Table of mean nearest-neighbour distance, bulk modulus, Young's modulus and maximum zone-centre phonon frequency without LO shift for crystals of four elements

The values of mean nearest-neighbour distance, bulk modulus, Young's modulus and maximum zone-centre phonon frequency without LO shift shown here for 13 crystals of four elements come from MACE-MPA-0 calculations carried out in MACE.

```
crystal      structure  mean nearest-neighbour distance (Å)  bulk modulus (GPa)  Young's modulus (GPa)  max. phonon at Γ, no LO shift (cm⁻¹)
CuPtRuMo9         P4mm                               2.7537                 230                  94.78                                205.81
MnFeNi9Pt         P4mm                               2.5127                 202                 249.68                                257.79
Sr3NbAlO7         I4mm                               2.0952                 108                 148.57                                723.40
NbPt4MoSi6          Pm                               2.4531                 184                 221.06                                348.14
Co3W3SiGe2         P-6                               2.3788                 230                 237.63                                395.61
Li4GaIn2As        R-3m                               2.7652                  38                  31.73                                319.93
HfTiNb2O8         C222                               2.0222                 135                  91.79                                567.26
ScFeBi2O6          R-3                               2.1479                  97                 131.29                                610.73
MgGeBiN           P3m1                               2.1639                  34                  30.27                                611.24
Ti3NbCN3            Cm                               2.1081                 265                 406.97                                636.54
CoPd3Si2Ge2         Pm                               2.4053                 138                 145.35                                303.31
Ti4In2CO         P-3m1                               2.3351                 137                 166.76                                520.31
CuAgIBr            R3m                               2.5943                  34                  22.56                                145.08
```

Li4GaIn2As has the largest mean nearest-neighbour distance in the table, at 2.7652 Å, while HfTiNb2O8 has the smallest mean nearest-neighbour distance, at 2.0222 Å. On the whole, crystals with a higher maximum zone-centre phonon frequency without LO shift have a smaller mean nearest-neighbour distance, though the trend is not strict. One exception is Li4GaIn2As against MnFeNi9Pt: Li4GaIn2As has the higher maximum zone-centre phonon frequency without LO shift (319.93 cm⁻¹ against 257.79 cm⁻¹), yet its mean nearest-neighbour distance is larger, at 2.7652 Å compared with 2.5127 Å. The same happens with MgGeBiN and HfTiNb2O8: MgGeBiN has the higher maximum zone-centre phonon frequency without LO shift (611.24 cm⁻¹ vs 567.26 cm⁻¹), while its mean nearest-neighbour distance (2.1639 Å) is larger than that of HfTiNb2O8 (2.0222 Å).